### Crystals that contain aluminium and their formation energy, volume per atom and density

This table presents the formation energy, volume per atom and density of 8 crystals that contain aluminium. The values were computed with MACE-MPA-0+D3(BJ) using MACE.

```json
[
  {"crystal": "Al4GaSb5 (R3m)", "formation energy (eV/atom)": -0.09, "volume per atom (Å³)": 28.881, "density (g/cm³)": 4.5},
  {"crystal": "Al3SbAsP (Cm)", "formation energy (eV/atom)": -0.34, "volume per atom (Å³)": 23.446, "density (g/cm³)": 3.6},
  {"crystal": "YAlS3 (R32)", "formation energy (eV/atom)": -1.60, "volume per atom (Å³)": 20.571, "density (g/cm³)": 3.4},
  {"crystal": "SrAl2B2O7 (R32)", "formation energy (eV/atom)": -3.03, "volume per atom (Å³)": 14.090, "density (g/cm³)": 2.7},
  {"crystal": "LaAl2BiO6 (P-3m1)", "formation energy (eV/atom)": -2.73, "volume per atom (Å³)": 13.128, "density (g/cm³)": 6.3},
  {"crystal": "YAlO3 (Pnma)", "formation energy (eV/atom)": -3.58, "volume per atom (Å³)": 10.262, "density (g/cm³)": 5.3},
  {"crystal": "CaHfAl2O6 (R32)", "formation energy (eV/atom)": -3.32, "volume per atom (Å³)": 9.854, "density (g/cm³)": 6.2},
  {"crystal": "AlGa3O6 (R3)", "formation energy (eV/atom)": -2.37, "volume per atom (Å³)": 9.469, "density (g/cm³)": 5.8}
]
```

As a rule, those crystals whose volume per atom is larger also have a formation energy that is higher. Not every crystal fits. SrAl2B2O7 has a larger volume per atom than AlGa3O6 (14.090 Å³ against 9.469 Å³), but a lower formation energy (-3.03 eV/atom against -2.37 eV/atom).

Calculations of this kind do not show whether all of these crystals can be made, and some of them exist only on paper.